### Table of ionisation energy and minimum direct gap: films with (11-20) faces

Each row gives the calculated ionisation energy and minimum direct gap of one of 8 films with (11-20) faces (PBEsol, SIESTA).

| crystal | crystal structure | film | ionisation energy (eV) | minimum direct gap (eV) |
|---|---|---|---|---|
| LiAlO2(11-20) | R-3m | 9.8 Å | 5.714 | 3.444 |
| Mg4TeS3(11-20) | P3m1 | 8.3 Å | 5.640 | 2.657 |
| In2CS(11-20) | P3m1 | 7.6 Å | 4.813 | 0.635 |
| AlGaSbP(11-20) | P3m1 | 16.4 Å | 4.455 | 0.434 |
| ScGaN2(11-20) | P3m1 | 6.7 Å | 4.257 | 2.168 |
| Li2SnN2(11-20) | P-3m1 | 9.8 Å | 4.217 | 0.821 |
| La2LuYO6(11-20) | P3m1 | 5.6 Å | 3.666 | 3.083 |
| K2Be2AsP(11-20) | P-6m2 | 3.8 Å | 3.192 | 1.858 |

Here minimum direct gap and ionisation energy vary without a clear connection. Of all entries, LiAlO2(11-20) has the highest ionisation energy, at 5.714 eV, while K2Be2AsP(11-20) has the lowest, at 3.192 eV.